For 16 crystals of space group R3m that contain sulfur, we calculated the elastic constant C44, Poisson's ratio and shear modulus with PBEsol in VASP, and the results are collected in the table below. Whether each of these crystals can actually be made is not established by such calculations. Some are known only on paper.

```
crystal     C44 (GPa)  Poisson's ratio  shear modulus (GPa)
GeS              55.4             0.21                   39
MgZn2CdS4        19.8             0.34                   23
CdSnSeS          29.0             0.33                   25
ZnBe3SeS3        44.8             0.25                   51
MgS              16.9             0.36                   18
KNbS3            11.6             0.35                   19
ZnHgTeS          17.2             0.33                   20
Mg2Cd2TeS3       13.2             0.36                   16
Li3TaSe3S        10.2             0.27                    6
Cd2SeS           13.9             0.37                   16
PtSn3SeS7        27.3             0.23                   28
NiS              57.7             0.29                   69
MgCd3Te2S2       12.1             0.36                   14
ZnBeTeS          29.9             0.29                   32
ZnBeS2           40.4             0.28                   45
Cd4HgS5          14.7             0.37                   17
```

With few exceptions, the shear modulus is higher where the elastic constant C44 is higher. Exceptions do occur. Cd2SeS has a higher elastic constant C44 than KNbS3 (13.9 GPa against 11.6 GPa), yet its shear modulus is lower (16 GPa against 19 GPa). A mean elastic constant C44 of 38.4 GPa is found for the 3 crystals that contain beryllium, and one of 23.0 GPa for all others. Among the crystals listed, the highest elastic constant C44 is found for NiS, at 57.7 GPa, while Li3TaSe3S has the lowest, at 10.2 GPa.